## Band gaps of crystals that contain oxygen, calculated values

For 15 crystals that contain oxygen, the band gaps given below were calculated at the HSEsol level using VASP. The geometries were not optimised in these runs but taken from relaxations performed with PBEsol. The mean atomic mass is not a calculated result but follows directly from the chemical formula.

| crystal | mean atomic mass (u) | band gap (eV) |
|---|---|---|
| GeSnO2 (P4mm) | 56 | 1.138 |
| TiGeO3 (cubic perovskite) | 34 | 3.116 |
| SiSn3O8 (Immm) | 43 | 3.221 |
| YV2InO8 (I-4) | 36 | 3.451 |
| HfSiSn2O8 (Cmm2) | 48 | 3.680 |
| Zr2TiPb3O9 (Pm) | 66 | 3.798 |
| TiO2 (Pbcn) | 27 | 4.070 |
| Ca2TiSnO6 (Amm2) | 34 | 4.317 |
| ScInO3 (R3c) | 42 | 4.322 |
| BaSrZr2O6 (Amm2) | 50 | 4.749 |
| LuNbO4 (P2/c) | 55 | 4.893 |
| KHf2BiO6 (Amm2) | 70 | 4.951 |
| Y2SiGeO7 (Cm) | 36 | 6.196 |
| YScSi2O7 (C2) | 27 | 6.698 |
| ZnP2O6 (Cc) | 25 | 6.792 |

Of all entries, the band gap is largest for ZnP2O6, at 6.792 eV, and smallest for GeSnO2, at 1.138 eV. No clear relation between mean atomic mass and band gap is evident in this table. The 4 crystals that contain tin have a mean band gap of 3.089 eV, compared with 4.821 eV for the rest.